Table of longitudinal speed of sound, elastic constant C11 and Young's modulus for crystals that contain caesium

Values of longitudinal speed of sound, elastic constant C11 and Young's modulus for 10 crystals that contain caesium follow. They were calculated with PBE in GPAW.

| crystal | structure | longitudinal speed of sound (km/s) | C11 (GPa) | Young's modulus (GPa) |
|---|---|---|---|---|
| Cs2NaYF6 | Fm-3m | 3.52 | 48.5 | 41 |
| Cs2GaAgF6 | Fm-3m | 3.26 | 47.4 | 27 |
| Cs2NaLaCl6 | Fm-3m | 3.00 | 31.7 | 21 |
| Cs2HF | R-3m | 2.59 | 26.2 | 21 |
| Cs2AlAgBr6 | Fm-3m | 2.61 | 26.0 | 17 |
| CsRb3I2Br2 | I4/mmm | 2.26 | 22.6 | 13 |
| CsRbH2 | R-3m | 2.60 | 19.6 | 18 |
| Cs3Br2Cl | P-6m2 | 2.25 | 15.2 | 13 |
| Cs2ReCl6 | Fm-3m | 2.07 | 14.9 | 13 |
| CsInI2 | P-3m1 | 2.03 | 14.3 | 12 |

Where the elastic constant C11 is higher, the longitudinal speed of sound is mostly higher as well. Compared with Cs2AlAgBr6, Cs2HF has the higher elastic constant C11 (26.2 GPa against 26.0 GPa), yet its longitudinal speed of sound of 2.59 km/s is lower than the 2.61 km/s of Cs2AlAgBr6. The 3 crystals that contain fluorine have a mean longitudinal speed of sound of 3.12 km/s, the others one of 2.40 km/s.